Comparing effective electron mass, minimum direct gap and effective hole mass across crystals of three elements

For 10 crystals of three elements, we compute the effective electron mass, minimum direct gap and effective hole mass with LDA, using PySCF 2.15.1, and collect the results in the table below. For the geometry, we rely on a prior relaxation with r2SCAN. We do not calculate the mean atomic mass. We take it from the formula of each crystal.

```
crystal	electron mass (mₑ)	minimum direct gap (eV)	mean atomic mass (u)	hole mass (mₑ)
NbInPt (half-Heusler)	0.13	0.56	134	0.2
HfRhP (half-Heusler)	0.29	0.81	104	0.3
Al3SbAs2 (I-4m2)	0.13	1.12	59	0.2
ZrSO (half-Heusler)	0.43	1.43	46	0.6
AlAuS2 (P6_3/mmc)	0.29	1.76	72	0.6
SiSn3C4 (P-43m)	3.49	1.90	54	0.5
LiAlS2 (P6_3/mmc)	0.49	2.23	25	0.7
SrCa2Te3 (P-3m1)	0.31	2.47	92	0.3
SrCa2Se3 (P-3m1)	0.35	2.73	67	0.4
SrCa2S3 (P-3m1)	0.39	3.09	44	0.5
```

- We see a steady fall of the effective electron mass along SrCa2S3 0.39 mₑ, SrCa2Se3 0.35 mₑ, SrCa2Te3 0.31 mₑ, where each step swaps one element for the next heavier member of its group.
- Most crystals follow one pattern here: the larger the effective electron mass, the lower the mean atomic mass.
- Compared with Al3SbAs2, SrCa2Te3 goes against the trend. It has a larger effective electron mass, 0.31 mₑ instead of 0.13 mₑ, and still its mean atomic mass of 92 u is higher than the 59 u of Al3SbAs2.